Table of mean nearest-neighbour distance, band gap, energy above the bulk and layer spacing for sheets that contain gallium

This table contains calculated mean nearest-neighbour distance, band gap, energy above the bulk and layer spacing for 13 sheets that contain gallium. Method: PBE+D3(BJ). Program: GPAW 26.7.0.

| crystal | form | mean nearest-neighbour distance (Å) | band gap (eV) | energy above the bulk (J/m²) | layer spacing (Å) |
|---|---|---|---|---|---|
| GaCuI4 | 3 layers | 2.7855 | 0.0 | 0.274 | 6.65 |
| GaCuSb2Se5 | 2 layers | 2.6913 | 0.0 | 0.439 | 15.37 |
| GaInTeSe | 4 layers | 2.6348 | 0.4 | 0.336 | 8.27 |
| AlGaTe2 | 3 layers | 2.5827 | 0.9 | 0.305 | 8.43 |
| Ga5InTe5Se | 2 layers | 2.5799 | 1.0 | 0.337 | 7.39 |
| Ga5In3Se8 | 2 layers | 2.5141 | 1.2 | 0.317 | 8.12 |
| Ga2Te2ICl | 3 layers | 2.4835 | 1.5 | 0.256 | 7.74 |
| GaIn3S4 | 2 layers | 2.4603 | 1.4 | 0.298 | 8.00 |
| Ga4In2Se3S3 | 2 layers | 2.4323 | 1.4 | 0.304 | 8.01 |
| Ga4SeS3 | 3 layers | 2.3763 | 1.5 | 0.296 | 7.78 |
| GaTeCl | 2 layers | 2.3666 | 2.2 | 0.269 | 7.20 |
| ScGaS3 | 2 layers | 2.3503 | 0.0 | 0.564 | 9.05 |
| AlGaCl6 | 2 layers | 2.3418 | 3.8 | 0.184 | 5.93 |

Where the energy above the bulk is higher, the layer spacing is mostly larger as well. An exception is Ga5InTe5Se: its energy above the bulk is higher than that of Ga4In2Se3S3 (0.337 J/m² against 0.304 J/m²), but its layer spacing is smaller (7.39 Å against 8.01 Å). Across the table, the energy above the bulk ranges from 0.184 J/m² for AlGaCl6 to 0.564 J/m² for ScGaS3. Among the 3 crystals that contain chlorine, the energy above the bulk averages 0.236 J/m². The other crystals average 0.347 J/m².